# Table of lattice parameter a and density for crystals of space group P4/mmm that contain sulfur

Below are the lattice parameter a and density for 6 crystals of space group P4/mmm that contain sulfur. All values were calculated with TPSS using VASP.

```
crystal   a (Å)  density (g/cm³)
Pb2SeS   4.3110            7.698
CaYPS    4.0102            3.471
Cd2TeS   4.1147            6.483
Sn2SeS   4.1941            5.543
Ge2SeS   3.8912            5.106
Sn2TeS   4.3362            5.713
```

The density ranges from 3.471 g/cm³ for CaYPS to 7.698 g/cm³ for Pb2SeS. On the whole, the density is higher where the lattice parameter a is larger.

Compare CaYPS with Ge2SeS. The lattice parameter a of CaYPS is larger (4.0102 Å against 3.8912 Å), while its density is lower (3.471 g/cm³ against 5.106 g/cm³). The series Ge2SeS 5.106 g/cm³, Sn2SeS 5.543 g/cm³, Pb2SeS 7.698 g/cm³ replaces one element by the next in its group, and each step raises the density.